**Elastic constant C12 and volume per atom across crystals of three elements**

MACE-MPA-0 calculations in MACE gave the elastic constant C12 and volume per atom listed here for 13 crystals of three elements.

\begin{tabular}{lrrr}
\hline
crystal & structure & C12 (GPa) & volume per atom (Å³) \\
\hline
TiSiO4 & P-42\_1m & 177 & 9.21 \\
ZrV3N4 & Pm-3m & 146 & 9.73 \\
Co8CN & Fm-3m & 105 & 10.08 \\
ScNbO4 & I4\_1/a & 135 & 11.37 \\
Co3RhSi4 & R3 & 152 & 11.45 \\
Ta2Zn2O7 & Fd-3m & 80 & 12.54 \\
Mn3InC & Pm-3m & 89 & 12.68 \\
Pd8SiGe3 & P-6m2 & 219 & 15.18 \\
Al2CS & R3m & 89 & 15.62 \\
In2Cd3O6 & R3m & 110 & 15.62 \\
La3ScO6 & R3 & 77 & 17.83 \\
Sc4GaIn & P-6m2 & 55 & 22.08 \\
In4SiPb & R3m & 28 & 28.29 \\
\hline
\end{tabular}

In4SiPb has the largest volume per atom in the table, 28.29 Å³, and TiSiO4 the smallest volume per atom, 9.21 Å³. On the whole, the elastic constant C12 is lower where the volume per atom is larger. Pd8SiGe3 goes against this: its volume per atom is larger than that of Co8CN (15.18 Å³ against 10.08 Å³), yet its elastic constant C12 is higher (219 GPa against 105 GPa). In2Cd3O6 and Ta2Zn2O7 are another exception: In2Cd3O6 has the larger volume per atom (15.62 Å³ against 12.54 Å³), but its elastic constant C12 is higher (110 GPa against 80 GPa). Averaged over the 4 crystals that contain indium, the volume per atom is 19.67 Å³. For the others it is 12.56 Å³.